Using GPAW and PBE, we obtained the density of states near the Fermi level and Fermi velocity of 13 crystals of three elements, listed in the table that follows. Structural relaxation was carried out separately, with LDA, ahead of these calculations.

```
crystal	DOS within 0.2 eV of the Fermi level (states/eV per atom)	mean Fermi velocity (×10⁵ m/s)
HfTi2Fe (P4/mmm)	1.034	3.033
CdSiP2 (P3m1)	0.332	3.834
Ta2MnFe (P4/mmm)	0.635	3.700
LaHfPt2 (Amm2)	0.622	4.368
SiGeSn2 (R3m)	0.179	4.637
CdSnN2 (R3m)	0.152	1.920
TiNbSi2 (Pmmm)	0.582	4.651
CdSiAs2 (P3m1)	0.371	3.836
SiSn2C (R3m)	0.208	3.839
Cu2NCl (C2)	0.415	3.694
YTaC2 (R-3m)	0.167	5.029
InIrBi (half-Heusler)	0.458	6.932
AuHgPd2 (Heusler)	0.289	8.180
```

At the top end of the density of states near the Fermi level values sits HfTi2Fe with 1.034 states/eV per atom. At the bottom end is CdSnN2 with 0.152 states/eV per atom. In this table, the density of states near the Fermi level shows no clear dependence on the Fermi velocity. Although their Fermi velocity is nearly identical, 4.637 ×10⁵ m/s for SiGeSn2 and 4.651 ×10⁵ m/s for TiNbSi2, the two differ clearly in density of states near the Fermi level, with 0.179 states/eV per atom and 0.582 states/eV per atom.